### Computed volume per atom, Debye temperature and shear modulus for crystals that contain phosphorus

Calculations with PET-OMat-S in UPET gave the volume per atom, Debye temperature and shear modulus listed here for 9 crystals that contain phosphorus.

```
crystal    structure  volume per atom (Å³)  elastic Debye temperature (K)  shear modulus (GPa)
ZrMoP2          Imm2                  16.4                          469.3                   81
AlB5P2N4          Cm                  10.8                          757.6                   65
Y4P3N          Pm-3m                  21.0                          435.7                   61
Ni3P2Cl2        C2/m                  15.1                          341.8                   31
GaIn2As2P       Imm2                  26.5                          273.2                   30
Ga2InSbP2       Imm2                  25.4                          283.3                   30
In4SbP3           Cm                  28.8                          254.6                   27
SrCdPCl         Pmm2                  27.2                          207.3                   14
AgPSe           Pnma                  23.4                          185.7                   13
```

At the top of the range in shear modulus stood ZrMoP2 with 81 GPa, and at the bottom AgPSe with 13 GPa. Where the shear modulus was higher, the Debye temperature was usually higher too. One exception was ZrMoP2: its shear modulus was higher than that of AlB5P2N4 (81 GPa against 65 GPa), yet its Debye temperature was lower (469.3 K against 757.6 K).